Each of the 7 point defects in crystals that contain carbon in this table has its maximum gap near the Fermi level and maximum atomic spin moment from an SCAN calculation run in VASP 6.6.1. The structures themselves come from an earlier relaxation with r2SCAN.

| crystal | crystal structure | defect | max. gap near the Fermi level (eV) | max. spin moment of an atom (μB) |
|---|---|---|---|---|
| Si6GeC5 | P31m | 5.56% Bi | 0.6 | 0.153 |
| SiC | wurtzite | Si vacancy, cell of 35 atoms | 1.2 | 0.365 |
| SiCO4 | P2_1 | Al-doped, cell of 24 atoms | 6.5 | 0.211 |
| C | diamond | Cl-doped, cell of 54 atoms | 1.3 | 0.349 |
| HfSiC2 | R3m | La-doped, cell of 28 atoms | 0.8 | 0.387 |
| Sc4C3 | I-43d | Pb-doped, cell of 28 atoms | 0.6 | 0.104 |
| CaH2CClO3 | C2/m | Sc-doped, cell of 32 atoms | 3.2 | 0.150 |

In this table, maximum gap near the Fermi level and maximum atomic spin moment show no clear relation.